The outward shift of the neighbours and maximum shift of a host atom given below for 7 point defects in crystals that contain antimony come from calculations with PBEsol in Quantum ESPRESSO 7.5.

```
crystal      crystal structure                                                defect  mean outward shift of neighbours (Å)  max. shift of a host atom (Å)
InAlSb2                   P3m1  Sb vacancy (next to 1 Al and 3 In), cell of 35 atoms                                 -0.32                           0.64
Al2SbAs                    R3m                          Sb vacancy, cell of 27 atoms                                 -0.31                           0.63
Ga4In2SbAs5               P3m1           In vacancy (next to 4 As), cell of 35 atoms                                 -0.45                           0.50
Na2Mn2SbAs                P4mm                          Mn vacancy, cell of 23 atoms                                 -0.03                           0.16
LaYSb2Te2                 P4mm                          Sb vacancy, cell of 23 atoms                                 -0.04                           0.11
In4Sb3As                 P-43m                   In-on-As antisite, cell of 32 atoms                                  0.08                           0.08
MnNiSb            half-Heusler                          Mn vacancy, cell of 23 atoms                                  0.06                           0.06
```

The In-on-As antisite in In4Sb3As stands out with the largest outward shift of the neighbours, 0.08 Å, whereas the smallest value, -0.45 Å, is found for the In vacancy in Ga4In2SbAs5. On the whole, crystals with a larger maximum shift of a host atom tend to have a smaller outward shift of the neighbours, although the trend is not without exceptions. A counterexample is the Sb vacancy in InAlSb2, whose maximum shift of a host atom (0.64 Å) is larger than that of the In vacancy in Ga4In2SbAs5 (0.50 Å) but whose outward shift of the neighbours (-0.32 Å) is larger than the value for the In vacancy in Ga4In2SbAs5 (-0.45 Å).